Computed values for point defects in crystals that contain iodine: maximum atomic spin moment and distance to the site's neighbours

The table lists the maximum atomic spin moment and distance to the site's neighbours of 7 point defects in crystals that contain iodine. The values were calculated with r2SCAN in the unnamed plane-wave code.

| crystal | crystal structure | defect | max. spin moment of an atom (μB) | mean distance to neighbours (Å) |
|---|---|---|---|---|
| CsIO3 | R3m | N-doped, cell of 45 atoms | 0.631 | 1.91 |
| ZnAg2I4 | Pmn2_1 | Fe-doped, cell of 28 atoms | 3.506 | 2.64 |
| ZnI2 | – | Se-doped, sheet, cell of 36 atoms | 0.418 | 2.41 |
| Cs2PtI6 | Fm-3m | 16.7% Te | 0.365 | 2.65 |
| LaBi2IO4 | P4/mmm | Pb-doped, cell of 32 atoms | 0.115 | 2.38 |
| MgI2 | – | Cu-doped, sheet, cell of 36 atoms | 0.384 | 2.84 |
| Cs2SnI5Br | I4mm | Nb-doped, cell of 36 atoms | 0.651 | 2.78 |

The distance to the site's neighbours of Cu-doped MgI2 is 2.84 Å. This is the largest value in the table. The distance to the site's neighbours of N-doped CsIO3 is the smallest, at 1.91 Å. No clear link between the distance to the site's neighbours and the maximum atomic spin moment appears in these data. The distance to the site's neighbours of Fe-doped ZnAg2I4 and Cs2PtI6 with 16.7% Te is nearly the same (2.64 Å and 2.65 Å). Their maximum atomic spin moment values, 3.506 μB and 0.365 μB, are clearly apart.